# Computed lattice parameter a and density for crystals of space group R-3m that contain bromine

Using SIESTA, the lattice parameter a and density were calculated at the vdW-DF-C09 level for 6 crystals of space group R-3m that contain bromine, and the values are summarised in the following table. The column for mean atomic mass requires no calculation, since it is fixed by the formula of each crystal.

<table>
<tr><th>crystal</th><th>a (Å)</th><th>density (g/cm³)</th><th>mean atomic mass (u)</th></tr>
<tr><td>LiLaBr4</td><td>5.03</td><td>4.773</td><td>78</td></tr>
<tr><td>Tl2BrCl</td><td>4.58</td><td>6.434</td><td>131</td></tr>
<tr><td>LiBiBr4</td><td>4.19</td><td>5.412</td><td>89</td></tr>
<tr><td>LiSbBr4</td><td>4.10</td><td>4.682</td><td>75</td></tr>
<tr><td>LiAsBr4</td><td>3.93</td><td>4.588</td><td>67</td></tr>
<tr><td>NiBr2</td><td>3.61</td><td>5.407</td><td>73</td></tr>
</table>

- The largest lattice parameter a in the table is that of LiLaBr4 (5.03 Å), and the smallest is that of NiBr2 (3.61 Å).
- Crystals with a larger lattice parameter a generally have a higher mean atomic mass as well.
- This tendency is not without exceptions. LiLaBr4 has a larger lattice parameter a than Tl2BrCl (5.03 Å against 4.58 Å), yet its mean atomic mass is lower (78 u against 131 u).